Calculated mean nearest-neighbour distance, density, density of states near the Fermi level and formation energy, crystals that contain cobalt

For 9 crystals that contain cobalt, the mean nearest-neighbour distance, density, density of states near the Fermi level and formation energy were calculated with PBEsol using the unnamed code. The results are tabulated below.

| crystal | mean nearest-neighbour distance (Å) | density (g/cm³) | DOS within 0.2 eV of the Fermi level (states/eV per atom) | formation energy (eV/atom) |
|---|---|---|---|---|
| Y2AlCoO6 (P-6m2) | 1.94 | 5.09 | 0.390 | −2.764 |
| FeCoB2 (I-4m2) | 1.94 | 7.35 | 0.556 | −0.449 |
| CoPd3Si2Ge2 (Pm) | 2.39 | 8.39 | 0.293 | −0.532 |
| CaCoNiSi2 (I-4m2) | 2.42 | 4.85 | 0.728 | −0.668 |
| Al3CoNi2 (P-3m1) | 2.45 | 6.14 | 0.643 | −0.632 |
| CoMo2 (I4/mcm) | 2.46 | 10.20 | 1.053 | −0.002 |
| Fe3CoAuPd (Amm2) | 2.53 | 11.49 | 0.672 | 0.061 |
| Co2AgMo (P4/mmm) | 2.57 | 10.47 | 1.285 | 0.423 |
| CoPt (WC type) | 2.61 | 16.11 | 0.971 | −0.015 |

At the top of the range for density stood CoPt with 16.11 g/cm³, and at the bottom stood CaCoNiSi2 with 4.85 g/cm³. The table showed a tendency for the formation energy to be higher in crystals whose density was higher. One case ran the other way: CoPt, with the higher density (16.11 g/cm³ against 10.47 g/cm³ for Co2AgMo), had a formation energy of −0.015 eV/atom, lower than the 0.423 eV/atom of Co2AgMo.